We calculated the change in volume per atom and distance to the site's neighbours of 12 point defects in crystals that contain antimony with SevenNet-0, using SevenNet 0.13.0, and collect the results here.

```
crystal	crystal structure	defect	change in volume (%)	mean distance to neighbours (Å)
GaIn3Sb4	P-43m	Sn-doped, cell of 32 atoms	1.63	2.93
AlSb	Cmc2_1	25% Te, +0.5% biaxial strain in the (11-20) plane	0.99	2.76
Al4Sb3As	R3m	Sn-doped, +3% biaxial strain in the (0001) plane, cell of 32 atoms	0.03	2.66
Al4SbAsP2	Pm	Ge-doped, cell of 32 atoms	-0.06	2.46
InAlSb2	Cm	12.5% Hf	-0.09	2.80
NiSb	NiAs type	12.5% Fe	-0.29	2.58
Mn2NiPdSb2	R3m	12.5% V, +2% biaxial strain in the (0001) plane	-0.40	2.56
Ga4In2Sb5P	Pm	Mg-doped, cell of 24 atoms	-0.81	2.78
Al4SbAs3	Amm2	25% Ge	-1.29	2.46
SrCaSb	I4/mmm	Si-doped, cell of 30 atoms	-1.32	3.32
AlIn2Sb3	I-4m2	S-doped, cell of 30 atoms	-1.39	2.69
In2SbAs	P3m1	25% Zn	-6.71	2.62
```

Across the table, the change in volume per atom does not follow the distance to the site's neighbours in any obvious way. If we split the table, the 4 crystals that contain arsenic come to a mean distance to the site's neighbours of 2.55 Å, compared with 2.80 Å for the remaining ones.